We calculated the formation energy, maximum atomic spin moment and band gap on the k-point mesh for 20 crystals that contain nickel with PBE+U in VASP. The results are given in the table. Gaps under 0.1 eV are given as zero. Only the mean atomic mass was independent of the calculations, being fixed by the formula of each crystal.

```
crystal                formation energy (eV/atom)  max. spin moment of an atom (μB)  mean atomic mass (u)  gap on the k-point mesh (eV)
Rb3MgNi2F9 (P6_3/mmc)                       −2.94                              1.84                    38                          5.77
NaInNiF6 (P321)                             −2.71                              1.85                    34                          4.31
Y2Ni2O5 (Pbam)                              −2.58                              1.74                    42                          2.79
Tl2Ni2Si2O7 (Ama2)                          −2.04                              1.81                    53                          2.76
K2CoNiO3 (C2/c)                             −1.29                              2.63                    35                          1.82
Mg3VNi3O8 (C2/m)                            −2.21                              1.78                    29                          1.66
V8Mn3NiO16 (Cm)                             −2.36                              4.57                    32                          1.62
CrNi6O8 (R-3m)                              −1.38                              2.07                    35                          1.23
Sr3CrNiO6 (R-3c)                            −2.53                              2.03                    43                          1.20
Sr5V4NiO14 (P1)                             −2.75                              1.81                    39                          1.04
CsNiPtF5 (Imma)                             −2.18                              1.83                    60                          0.90
NiAgGe2O6 (C2/c)                            −1.57                              1.80                    41                          0.39
Sr3Ni2Sn4O14 (C2)                           −2.09                              2.09                    47                          0.38
Gd2Ga12Ni (P4/nbm)                          −0.37                              6.93                    81                          0.00
EuNi4Cu5Sn4 (I4/mcm)                        −0.15                              6.73                    84                          0.00
Ba3NiIr2O9 (P6_3/mmc)                       −2.08                              1.81                    67                          0.00
Zn7NiPb2O10 (P3m1)                          −1.51                              1.69                    55                          0.00
La2FeNiO6 (P2_1/c)                          −2.68                              4.07                    49                          0.00
EuNi2Au4 (C2/c)                             −0.24                              6.69                   151                          0.00
Gd5Al2Ni2 (Pbam)                            −0.36                              7.02                   106                          0.00
```

As a rule, though not without exceptions, the crystals with the larger band gap on the k-point mesh were those with the lower mean atomic mass. Comparing Tl2Ni2Si2O7 with Sr5V4NiO14 gave a counterexample. The band gap on the k-point mesh of Tl2Ni2Si2O7, 2.76 eV, was larger than that of Sr5V4NiO14, 1.04 eV, whereas its mean atomic mass, 53 u, was higher than the 39 u found for Sr5V4NiO14. The comparison of Rb3MgNi2F9 and Mg3VNi3O8 gave a further exception. For Rb3MgNi2F9 the band gap on the k-point mesh came out larger, at 5.77 eV against 1.66 eV, and the mean atomic mass came out higher, at 38 u against 29 u.